The table below lists the Poisson's ratio, volume per atom and Debye temperature of 6 crystals with the fcc structure, calculated with PBE in the unnamed plane-wave code.

\begin{tabular}{lrrr}
\hline
crystal & Poisson's ratio & volume per atom (Å³) & elastic Debye temperature (K) \\
\hline
Co & 0.290 & 10.9 & 508.1 \\
Cu & 0.338 & 11.9 & 353.2 \\
Ir & 0.238 & 14.5 & 429.4 \\
Al & 0.323 & 16.5 & 446.2 \\
Ag & 0.363 & 17.8 & 212.4 \\
Sr & 0.280 & 54.8 & 132.9 \\
\hline
\end{tabular}

Crystals with a higher Debye temperature mostly had a smaller volume per atom, though not in every case. Al and Cu went against the tendency. The Debye temperature was higher for Al (446.2 K) than for Cu (353.2 K), while the volume per atom of Al (16.5 Å³) was larger than that of Cu (11.9 Å³). Of the crystals in the table, Co had the highest Debye temperature (508.1 K) and Sr the lowest Debye temperature (132.9 K).